**Table of band gap, Young's modulus and formation energy for crystals that contain zinc**

Below, the band gap, Young's modulus and formation energy are listed for 9 crystals that contain zinc. These values were obtained from calculations with optB88-vdW in SIESTA.

```
crystal     structure  band gap (eV)  Young's modulus (GPa)  formation energy (eV/atom)
SrZnO2         P4/mmm            0.0                  146.2                       -2.31
RbZnCl3      P6_3/mmc            4.2                   19.5                       -1.87
Rb2ZnNiCl6      P-3m1            1.2                   21.0                       -1.72
Zn3CdO4         Pm-3m            0.0                  177.9                       -1.60
ZnBeS2           P3m1            3.2                   98.1                       -1.00
Zn6Te2Se3S       P3m1            0.4                   61.9                       -0.62
TiZnNi2          Pmmm            0.0                  156.7                       -0.42
ZnAgPt2          Pmmm            0.0                  102.8                       -0.28
Na2Zn          I4/mcm            0.0                   31.5                        0.00
```

The highest Young's modulus in the table is found for Zn3CdO4 (177.9 GPa), and the lowest for RbZnCl3 (19.5 GPa). Where the Young's modulus is higher, the band gap is mostly smaller. This does not hold for ZnBeS2 and Na2Zn. The Young's modulus of ZnBeS2 is higher (98.1 GPa against 31.5 GPa), but its band gap is larger, at 3.2 eV against 0.0 eV.